Change in volume per atom, distance to the site's neighbours and substitution energy of tin-doped crystals that contain arsenic

Each row is one of 13 tin-doped crystals that contain arsenic. The change in volume per atom, distance to the site's neighbours and substitution energy come from calculations with PBEsol. The program was GPAW.

| crystal | crystal structure | defect | change in volume (%) | mean distance to neighbours (Å) | substitution energy (eV) |
|---|---|---|---|---|---|
| Si3As4 | P-43m | Sn-doped, cell of 28 atoms | 1.615 | 2.60 | 0.875 |
| Al2InAsP2 | Imm2 | Sn-doped, cell of 30 atoms | 0.184 | 2.61 | 1.069 |
| Al5GaAs6 | Pmm2 | Sn-doped, cell of 24 atoms | 2.167 | 2.61 | 1.878 |
| RuAs2 | Pnnm | Sn-doped, cell of 24 atoms | 1.802 | 2.61 | 1.164 |
| Al4As3P | Amm2 | Sn-doped, cell of 32 atoms | 1.671 | 2.61 | 2.389 |
| Al3SbAs2 | P3m1 | Sn-doped, cell of 24 atoms | -0.140 | 2.62 | 0.944 |
| AlGa2In2As5 | R3m | Sn-doped, cell of 30 atoms | 0.804 | 2.62 | 0.677 |
| AlGa2As3 | I-4m2 | Sn-doped, −1.2% biaxial strain in the (001) plane, cell of 30 atoms | 1.652 | 2.62 | 1.440 |
| Ga3Sb2As | I-4m2 | Sn-doped, cell of 30 atoms | 1.158 | 2.63 | 0.820 |
| Ga3AlAs4 | P-43m | Sn-doped, cell of 32 atoms | 2.329 | 2.64 | 1.317 |
| GaAlAs2 | P-4m2 | Sn-doped, cell of 32 atoms | 2.015 | 2.65 | 1.353 |
| AlGa2Sb2As | Imm2 | Sn-doped, cell of 30 atoms | 2.112 | 2.77 | 1.065 |
| ZrTiAs2 | P-6m2 | Sn-doped, cell of 32 atoms | 1.306 | 2.86 | 1.760 |

The largest distance to the site's neighbours belongs to Sn-doped ZrTiAs2, with 2.86 Å. The smallest distance to the site's neighbours belongs to Sn-doped Si3As4, with 2.60 Å. The distance to the site's neighbours says little about the change in volume per atom here. The two do not follow each other in any clear way. Sn-doped RuAs2 and Sn-doped Al3SbAs2 have almost the same distance to the site's neighbours: 2.61 Å and 2.62 Å. Their change in volume per atom differs clearly, 1.802 % against -0.140 %.

The defect energies are for neutral defects. Atoms added or removed come from, or go to, the pure elements.